Below are 9 crystals of space group I4/mmm with their shear modulus, longitudinal speed of sound, transverse speed of sound and elastic constant C12. All values were calculated with MACE-MPA-0+D3(BJ) using MACE.

| crystal | shear modulus (GPa) | longitudinal speed of sound (km/s) | transverse speed of sound (km/s) | C12 (GPa) |
|---|---|---|---|---|
| Li2PtH4 | 16.4 | 3.315 | 1.7 | -1.7 |
| Na4BrCl3 | 15.5 | 4.178 | 2.5 | 8.5 |
| BaLi2Ta2O7 | 67.1 | 5.354 | 3.1 | 149.5 |
| Ge | 23.9 | 4.347 | 2.2 | 54.4 |
| LiAuO | 31.0 | 3.610 | 1.8 | 79.5 |
| Sr4Sb2O | 28.9 | 4.132 | 2.4 | 21.7 |
| La2ZnO4 | 60.2 | 5.659 | 2.9 | 73.2 |
| Ba3Lu2O6 | 34.0 | 4.382 | 2.2 | 110.0 |
| C | 355.6 | 16.351 | 10.3 | 160.6 |

Of all the entries, C has the highest transverse speed of sound, at 10.3 km/s. The lowest transverse speed of sound, 1.7 km/s, is found for Li2PtH4. The longitudinal speed of sound and the transverse speed of sound broadly move together: crystals with a higher longitudinal speed of sound generally have a higher transverse speed of sound. For Ba3Lu2O6 and Na4BrCl3 the order is different: Ba3Lu2O6 has the higher longitudinal speed of sound (4.382 km/s versus 4.178 km/s), while its transverse speed of sound (2.2 km/s) is lower than that of Na4BrCl3 (2.5 km/s).